### Table of films with (10-10) faces with density of states near the Fermi level and work function

The following table holds calculated density of states near the Fermi level and work function for 18 films with (10-10) faces. GPAW was used with PBE for all of them.

| crystal | crystal structure | film | DOS within 0.2 eV of the Fermi level (states/eV per atom) | work function (eV) |
|---|---|---|---|---|
| NiPtTe2(10-10) | P-3m1 | 7.2 Å | 0.584 | 4.544 |
| NiCu(10-10) | R-3m | 5.1 Å | 1.098 | 4.695 |
| Pd3P2Te4(10-10) | – | 11 Å, P at the surface | 0.487 | 5.142 |
| TaW2(10-10) | P-3m1 | 15.8 Å | 0.707 | 4.183 |
| VMoN2(10-10) | P-3m1 | 7.3 Å | 0.660 | 4.424 |
| Pd5Ru(10-10) | – | 14 Å, Ru at the surface | 1.856 | 4.822 |
| NiBi(10-10) | NiAs type | 10.9 Å | 0.734 | 4.136 |
| Nb4W2C3(10-10) | – | 8 Å, W at the surface | 0.749 | 4.057 |
| YAlNi(10-10) | P-62m | 12.1 Å | 0.853 | 3.037 |
| PtSb(10-10) | – | 11 Å, Sb at the surface | 0.465 | 4.487 |
| Ir(10-10) | hcp | 14.3 Å | 1.387 | 5.443 |
| IrRu4(10-10) | – | 12 Å, Ir at the surface | 1.094 | 5.300 |
| Ti9Ta2(10-10) | – | 14 Å, Ta at the surface | 1.202 | 3.883 |
| SrMg2(10-10) | P6_3/mmc | 5.6 Å | 0.850 | 2.661 |
| NiCuTe2(10-10) | P-3m1 | 14.3 Å | 0.632 | 4.807 |
| CaGa2(10-10) | P6_3/mmc | 3.9 Å | 0.718 | 3.352 |
| Mn3Bi2As(10-10) | – | 11 Å, As at the surface | 0.471 | 4.539 |
| NiRu(10-10) | R-3m | 6.1 Å | 1.847 | 4.779 |

The work function ranges from 2.661 eV for SrMg2(10-10) to 5.443 eV for Ir(10-10). The density of states near the Fermi level does not tell us much about the work function here. The mean work function is 4.967 eV for the 3 crystals that contain ruthenium. It is 4.226 eV for the others.